# The Young's modulus and mean nearest-neighbour distance of crystals of three elements

The table below lists the Young's modulus and mean nearest-neighbour distance of 10 crystals of three elements, calculated with PBEsol in the unnamed plane-wave code.

| crystal | Young's modulus (GPa) | mean nearest-neighbour distance (Å) |
|---|---|---|
| ZrCdO3 (cubic perovskite) | 165.2 | 2.2142 |
| Nb2SbC (P6_3/mmc) | 213.2 | 2.3794 |
| AlCuRu2 (Pmm2) | 215.1 | 2.5858 |
| NbVO4 (I4_1md) | 271.3 | 1.9483 |
| Ge2SnC3 (Cm) | 292.4 | 2.0023 |
| Al2FeRh (Heusler) | 296.9 | 2.5204 |
| AlRu2Mo3 (P4/mmm) | 304.2 | 2.6939 |
| HfMoN (P3m1) | 325.1 | 2.1438 |
| Ti4CN3 (Pmmm) | 499.8 | 2.1042 |
| TaNbC2 (C2/m) | 547.0 | 2.2185 |

Within this table, the mean nearest-neighbour distance and the Young's modulus show no clear relation to each other. The Young's modulus ranges from 165.2 GPa for ZrCdO3 to 547.0 GPa for TaNbC2. The mean Young's modulus is 388.1 GPa for the 4 crystals that contain carbon and 263.0 GPa for those that do not.